## Table of distance to the site's neighbours, change in volume per atom and maximum gap near the Fermi level for point defects in crystals that contain niobium

The table holds 6 point defects in crystals that contain niobium with their distance to the site's neighbours, change in volume per atom and maximum gap near the Fermi level, all calculated with PBEsol using GPAW.

| crystal | crystal structure | defect | mean distance to neighbours (Å) | change in volume (%) | max. gap near the Fermi level (eV) |
|---|---|---|---|---|---|
| Ba2LaNbO6 | C2/m | 8.33% Cl | 2.6188 | 5.63 | 3.17 |
| Nb2O5 | C2/c | 12.5% V | 1.9256 | −1.61 | 2.23 |
| NbCu3S4 | P-43m | 6.25% P | 2.3257 | 0.22 | 1.47 |
| NbCu3Se4 | P-42m | Ta-doped, −3% biaxial strain in the (001) plane, cell of 32 atoms | 2.6348 | 0.09 | 1.17 |
| K2NbBiO6 | Fm-3m | Zr-doped, cell of 40 atoms | 2.0955 | 0.02 | 0.48 |
| NbFeP | half-Heusler | 12.5% Te | 2.4606 | 2.89 | 0.38 |

The maximum gap near the Fermi level runs from 0.38 eV for NbFeP with 12.5% Te up to 3.17 eV for Ba2LaNbO6 with 8.33% Cl. In these crystals the change in volume per atom and the maximum gap near the Fermi level look unrelated.